The table below lists formation energy and mean nearest-neighbour distance for 19 crystals that contain lead, calculated with PBE+D3(BJ) in CP2K 2026.2. The average atomic mass column is taken from the chemical formula, not computed.

| crystal | structure | formation energy (eV/atom) | mean atomic mass (u) | mean nearest-neighbour distance (Å) |
|---|---|---|---|---|
| SrPb3 | Cu3Au type | −0.3894 | 177.30 | 3.543 |
| Cs2Pb2I3Cl3 | P-4m2 | −1.4406 | 116.73 | 3.192 |
| Sn9Pb | C2 | 0.0042 | 127.56 | 3.054 |
| Ag2Pb3 | P-3m1 | 0.1502 | 167.47 | 3.028 |
| LiPb | Fdd2 | −0.2345 | 107.07 | 2.975 |
| AuPb4 | Ccce | −0.0034 | 205.15 | 2.971 |
| AgAuPb8 | C222 | 0.0374 | 196.24 | 2.968 |
| AgPb4 | Ccce | 0.0774 | 187.33 | 2.967 |
| GeSn2Pb3 | Imm2 | 0.2305 | 155.27 | 2.824 |
| ZnPb3S4 | R-3m | −0.6143 | 101.90 | 2.820 |
| CdPbTeSe | Pmm2 | −0.2812 | 131.55 | 2.801 |
| Ag2SnPbSe4 | I-4 | −0.1833 | 107.19 | 2.654 |
| GePbAs2 | P3m1 | 0.1334 | 107.42 | 2.546 |
| GePb4C3 | P-43m | 1.2992 | 117.18 | 2.419 |
| BaSn2PbO6 | Pmm2 | −1.7842 | 67.79 | 2.199 |
| Sr2SnPbO6 | C2/m | −2.0225 | 59.71 | 2.182 |
| SrCaSnPbO6 | Cm | −2.0159 | 54.96 | 2.162 |
| SiPbO4 | I4_1md | −1.5073 | 49.88 | 1.825 |
| PbCO4 | I4_1md | −0.8058 | 47.20 | 1.610 |

The largest mean nearest-neighbour distance in the table belongs to SrPb3 (3.543 Å), the smallest to PbCO4 (1.610 Å). As a rule, mean nearest-neighbour distance and mean atomic mass go up together here: a larger mean nearest-neighbour distance mostly comes with a higher mean atomic mass. The tendency breaks for Cs2Pb2I3Cl3 and AgPb4. Although the mean nearest-neighbour distance of Cs2Pb2I3Cl3 (3.192 Å) is larger than that of AgPb4 (2.967 Å), the mean atomic mass of Cs2Pb2I3Cl3 (116.73 u) is lower than that of AgPb4 (187.33 u). The mean nearest-neighbour distance of LiPb (2.975 Å) is close to that of AuPb4 (2.971 Å). Their mean atomic mass values, 107.07 u and 205.15 u, are not.